## Calculated substitution energy and maximum gap near the Fermi level of point defects in crystals that contain aluminium

Here I report calculated substitution energy and maximum gap near the Fermi level for 8 point defects in crystals that contain aluminium. All values come from LDA calculations carried out in Quantum ESPRESSO.

\begin{tabular}{lrrrr}
\hline
crystal & crystal structure & defect & substitution energy (eV) & max. gap near the Fermi level (eV) \\
\hline
GaAlN2 & P-4m2 & C-doped, cell of 32 atoms & 4.9 & 2.559 \\
AlBN2 & – & Ge-doped, sheet, cell of 32 atoms & 3.4 & 2.077 \\
YScAl2N4 & P2/m & Si-doped, cell of 32 atoms & 1.9 & 0.465 \\
Al2CdS4 & I-4 & Mg-doped, cell of 35 atoms & 1.6 & 2.767 \\
GaAlP2 & Cm & Ge-doped, cell of 32 atoms & 1.4 & 1.182 \\
ZnAl2O4 & spinel & Li-doped, cell of 28 atoms & 1.2 & 4.659 \\
Al4InSbAs4 & Imm2 & Zn-doped, cell of 30 atoms & 0.8 & 0.710 \\
AlGa4P5 & R3m & As-doped, cell of 30 atoms & 0.3 & 1.400 \\
\hline
\end{tabular}

The maximum gap near the Fermi level does not follow the substitution energy in any clear way here. I find a mean substitution energy of 3.4 eV for the 3 crystals that contain nitrogen, and of 1.1 eV for all others. In terms of substitution energy, C-doped GaAlN2 (4.9 eV) and As-doped AlGa4P5 (0.3 eV) mark the two ends of the set. I consider neutral defects only, with energies taken relative to the pure elements as the reservoirs for exchanged atoms.